## Crystals of four elements and their band gap and density

The table lists the band gap and density of 9 crystals of four elements, calculated with r2SCAN+D3(BJ) in the unnamed code. The column for mean atomic mass is derived from the formula, not from the calculations.

```json
[
  {"crystal": "H4SeCN2", "structure": "P2_1/c", "band gap (eV)": 4.2, "density (g/cm³)": 2.04, "mean atomic mass (u)": 15.38},
  {"crystal": "MgZnH4O4", "structure": "C2/m", "band gap (eV)": 3.8, "density (g/cm³)": 3.33, "mean atomic mass (u)": 15.77},
  {"crystal": "Ca2ZrTiO6", "structure": "I4/m", "band gap (eV)": 3.4, "density (g/cm³)": 4.35, "mean atomic mass (u)": 31.52},
  {"crystal": "LiLaTi2O6", "structure": "P4/mmm", "band gap (eV)": 2.5, "density (g/cm³)": 4.88, "mean atomic mass (u)": 33.76},
  {"crystal": "Ca2ScTaO6", "structure": "P4/mmm", "band gap (eV)": 2.4, "density (g/cm³)": 5.24, "mean atomic mass (u)": 40.21},
  {"crystal": "Sr2MgMoO6", "structure": "I4/m", "band gap (eV)": 2.6, "density (g/cm³)": 5.34, "mean atomic mass (u)": 39.15},
  {"crystal": "Al2Tl2Se3S", "structure": "P3m1", "band gap (eV)": 0.9, "density (g/cm³)": 5.66, "mean atomic mass (u)": 91.46},
  {"crystal": "Sr2ZrPdO6", "structure": "Fm-3m", "band gap (eV)": 1.8, "density (g/cm³)": 6.04, "mean atomic mass (u)": 46.89},
  {"crystal": "Re2W2Se7S", "structure": "Pm", "band gap (eV)": 0.0, "density (g/cm³)": 9.14, "mean atomic mass (u)": 110.41}
]
```

The band gap is largest for H4SeCN2 and smallest for Re2W2Se7S. In most cases, the crystals with the higher mean atomic mass have the smaller band gap. Sr2MgMoO6 and LiLaTi2O6 run against this tendency. Sr2MgMoO6 has the higher mean atomic mass of the two (39.15 u against 33.76 u), yet its band gap is larger (2.6 eV against 2.5 eV).